Crystals that contain platinum: maximum zone-centre phonon frequency without LO shift, density, Young's modulus and volume per atom

For each of 13 crystals that contain platinum, the table gives maximum zone-centre phonon frequency without LO shift, density, Young's modulus and volume per atom. These are EAM results obtained with LAMMPS.

| crystal | structure | max. phonon at Γ, no LO shift (cm⁻¹) | density (g/cm³) | Young's modulus (GPa) | volume per atom (Å³) |
|---|---|---|---|---|---|
| Co3Ni3Pt | R3m | 308.6 | 11.3 | 169.28 | 11.55 |
| Al6CuPt | P4/mmm | 308.6 | 5.7 | 113.19 | 15.23 |
| Fe6Co2Ni3Pt | Pm | 293.4 | 10.0 | 117.96 | 11.45 |
| FeNiPt2 | P3m1 | 293.0 | 16.2 | 147.97 | 12.92 |
| Fe3Ni4Pd4Pt | Pmm2 | 281.9 | 11.2 | 147.80 | 12.67 |
| CoNi3Pt2 | Cm | 280.8 | 14.5 | 163.49 | 11.93 |
| Cu2AgPt | P2 | 248.1 | 13.1 | 121.01 | 13.64 |
| Cu7Ag2Pt3 | P-4m2 | 247.4 | 13.3 | 109.08 | 13.00 |
| Fe7Pd6Pt | P4/mmm | 242.4 | 10.9 | 151.81 | 13.28 |
| NiPt2W | P4/mmm | 210.3 | 18.1 | 127.88 | 14.49 |
| Pd2Pt3 | I4/mmm | 193.4 | 17.9 | 174.49 | 14.84 |
| PdPt3 | R-3m | 184.0 | 19.3 | 176.64 | 14.91 |
| Au7Pt | Fm-3m | 130.3 | 19.5 | 80.49 | 16.72 |

Mean maximum zone-centre phonon frequency without LO shift: 294.3 cm⁻¹ for the 3 crystals that contain cobalt, 233.9 cm⁻¹ for the rest. The table shows a tendency toward a lower maximum zone-centre phonon frequency without LO shift in crystals with a higher density. One exception: FeNiPt2, with density 16.2 g/cm³, has a maximum zone-centre phonon frequency without LO shift of 293.0 cm⁻¹, while Fe7Pd6Pt, with density 10.9 g/cm³, has 242.4 cm⁻¹. So FeNiPt2 has the higher density but its maximum zone-centre phonon frequency without LO shift is higher.